Crystals that contain boron: calculated volume per atom and density

The table lists the volume per atom and density of 9 crystals that contain boron, calculated with PBE in VASP.

| crystal | structure | volume per atom (Å³) | density (g/cm³) |
|---|---|---|---|
| SiB6 | Cmmm | 8.17 | 2.7 |
| Si3B4 | Pm-3m | 10.19 | 3.0 |
| SrB2 | cubic Laves | 13.56 | 4.5 |
| TiB | P6/mmm | 13.73 | 3.5 |
| TiB | zinc blende | 15.17 | 3.2 |
| HfB3N | P-6m2 | 15.18 | 4.9 |
| BAs | Pmmn | 15.41 | 4.6 |
| HfB3 | P6/mmm | 16.10 | 5.4 |
| Sc2BSb3 | P-4m2 | 20.82 | 6.2 |

- Crystals with a larger volume per atom tend to have a higher density as well.
- Compared with SrB2, TiB (zinc blende) has a larger volume per atom (15.17 Å³ against 13.56 Å³) but a lower density (3.2 g/cm³ against 4.5 g/cm³), contrary to the trend.
- Density is the ratio of mean atomic mass to volume per atom. The conversion from u per Å³ to g/cm³ is a factor of 1.6605.
- Although their volume per atom is almost equal, at 15.17 Å³ for TiB (zinc blende) and 15.18 Å³ for HfB3N, the two differ clearly in density: 3.2 g/cm³ against 4.9 g/cm³.
- The density is highest for Sc2BSb3 (6.2 g/cm³) and lowest for SiB6 (2.7 g/cm³).